Calculated density and mean nearest-neighbour distance of crystals of space group P3m1

For 14 crystals of space group P3m1, I calculated the density and mean nearest-neighbour distance with SevenNet-0, using SevenNet. The values are collected below. The mean atomic mass follows from the formula alone and was not calculated.

```
crystal,density (g/cm³),mean nearest-neighbour distance (Å),mean atomic mass (u)
Sc2AlBN4,3.3,1.85,23
Si4GeSnC4,4.4,1.97,35
AlIn2AsN2,5.8,2.14,60
BaSnCO,5.8,2.25,71
SrMg2CO,3.4,2.34,33
Si5Sn,3.2,2.39,43
CuAgCl2,4.4,2.39,61
MgZn3Se2S2,4.0,2.43,55
Fe2Co5Pt3,12.8,2.50,99
Zr3Mn8Al,7.4,2.53,62
NiCuSn,7.8,2.54,80
V4Co3Sn4,8.2,2.55,78
Ti2Cu3Ag,7.4,2.64,66
HgZnTe2,6.6,2.73,130
```

Crystals with a larger mean nearest-neighbour distance tend to have a higher mean atomic mass as well, although the trend is not strict. This does not hold for MgZn3Se2S2 and BaSnCO. Although the mean nearest-neighbour distance of MgZn3Se2S2 is larger (2.43 Å compared with 2.25 Å), its mean atomic mass is lower (55 u compared with 71 u). Sc2AlBN4 shows the smallest mean nearest-neighbour distance (1.85 Å), and HgZnTe2 the largest (2.73 Å).